# Change in volume per atom and distance to the site's neighbours across point defects in crystals that contain zinc

Unnamed-code calculations with r2SCAN gave the change in volume per atom and distance to the site's neighbours of the 14 point defects in crystals that contain zinc set out in the table.

| crystal | crystal structure | defect | change in volume (%) | mean distance to neighbours (Å) |
|---|---|---|---|---|
| ZnCN2 | I-42d | As-doped, cell of 32 atoms | 5.3 | 1.79 |
| Mg3ZnO4 | Cmmm | Al-doped, cell of 48 atoms | 1.0 | 1.98 |
| ZnSnO3 | R-3 | 7.14% Ta | 0.6 | 2.01 |
| Mg3Zn2O5 | R-3m | Ga-doped, cell of 40 atoms | 1.3 | 2.06 |
| ZnS | wurtzite | C-doped, cell of 48 atoms | -1.4 | 2.11 |
| Ba3ZnN2O | P4/mmm | Ge-doped, cell of 28 atoms | 5.1 | 2.20 |
| Zn2GeSnAs4 | I-4 | Si-doped, cell of 40 atoms | -1.7 | 2.39 |
| MgZnSe2 | P3m1 | As-doped, cell of 36 atoms | 0.1 | 2.49 |
| ZnP2 | Pna2_1 | Sn-doped, cell of 24 atoms | 2.8 | 2.56 |
| Zn3Hg2Se5 | R3m | Cd-doped, cell of 30 atoms | 1.6 | 2.65 |
| Zn3Al2Se6 | R3 | Bi-doped, cell of 44 atoms | 1.6 | 2.66 |
| Zn2CdSe3 | P3m1 | In-doped, cell of 36 atoms | 0.9 | 2.71 |
| Th2Zn | I4/mcm | 25% Cd | 2.7 | 2.78 |
| CaZn2Sb2 | P-3m1 | In-doped, cell of 30 atoms | 1.9 | 2.86 |

Of the crystals listed, In-doped CaZn2Sb2 has the largest distance to the site's neighbours, at 2.86 Å, whilst As-doped ZnCN2 has the smallest, at 1.79 Å. Distance to the site's neighbours and change in volume per atom do not appear to be connected in any clear way across these crystals. Taking only the 4 crystals that contain oxygen gives a mean distance to the site's neighbours of 2.06 Å. The rest of the table gives 2.50 Å.